This table covers 11 point defects in crystals that contain indium. For each, the defect formation energy and gap between filled and empty levels were computed with PBE+D3(BJ). CP2K was used.

| crystal | crystal structure | defect | defect formation energy (eV) | gap between filled and empty levels (eV) |
|---|---|---|---|---|
| AlInHgTe4 | I-4 | Al-on-In antisite, cell of 35 atoms | -0.203 | 1.15 |
| Ga3InS4 | P3m1 | S vacancy (site 3 of 4), cell of 31 atoms | 3.289 | 0.51 |
| Ga3InTeSe3 | P1 | Se-on-Te antisite (site 1 of 2), cell of 32 atoms | -0.498 | 0.36 |
| GaIn3TeSe3 | P3m1 | Se vacancy (site 3 of 3), cell of 31 atoms | 2.377 | 0.26 |
| GaIn3Te2Se2 | P3m1 | In-on-Ga antisite, cell of 32 atoms | 0.124 | 0.18 |
| In2CdO4 | spinel | O vacancy, cell of 27 atoms | 3.634 | 0.16 |
| Ga2In2Se3S | P3m1 | Se vacancy (site 2 of 3), +1% biaxial strain in the (0001) plane, cell of 31 atoms | 3.034 | 0.15 |
| In4TeSe2S | P3m1 | Se-on-Te antisite (site 2 of 2), cell of 48 atoms | -0.383 | 0.11 |
| Ga2In2As3P | Fmm2 | Ga-on-In antisite, −1% biaxial strain in the (010) plane, cell of 32 atoms | -0.399 | 0.02 |
| Ga3InSe4 | P3m1 | Ga vacancy (site 1 of 3), cell of 31 atoms | 2.603 | 0.00 |
| InS | C2/m | S-on-In antisite, +1% biaxial strain in the (001) plane, cell of 36 atoms | 3.634 | 0.00 |

In this table, no clear relation is seen between gap between filled and empty levels and defect formation energy.

Neutral defects are considered. The energies are for atoms exchanged with the pure elements.